Computed effective electron mass and effective hole mass of crystals of space group P4/mmm that contain oxygen

I ran TPSS calculations in VASP for 6 crystals of space group P4/mmm that contain oxygen, and the table gives the resulting effective electron mass and effective hole mass.

| crystal | electron mass (mₑ) | hole mass (mₑ) |
|---|---|---|
| Sr2TiPbO6 | 0.2 | 0.6 |
| LaLuAl2O6 | 0.5 | 0.8 |
| Sr3Zr2SnO9 | 0.4 | 1.3 |
| Cs2CaV4O12 | 2.3 | 2.7 |
| Cs2SrV4O12 | 2.5 | 2.8 |
| Cs2BaV4O12 | 2.6 | 2.9 |

Sr2TiPbO6 shows the smallest effective electron mass (0.2 mₑ), and Cs2BaV4O12 the largest (2.6 mₑ). Crystals with a larger effective electron mass tend to have a larger effective hole mass as well, although the trend is not strict. An exception is LaLuAl2O6: its effective electron mass (0.5 mₑ) is larger than that of Sr3Zr2SnO9 (0.4 mₑ), yet its effective hole mass (0.8 mₑ) is smaller than that of Sr3Zr2SnO9 (1.3 mₑ).

Calculations of this kind do not establish whether all of these crystals can actually be made, and some of them exist only on paper.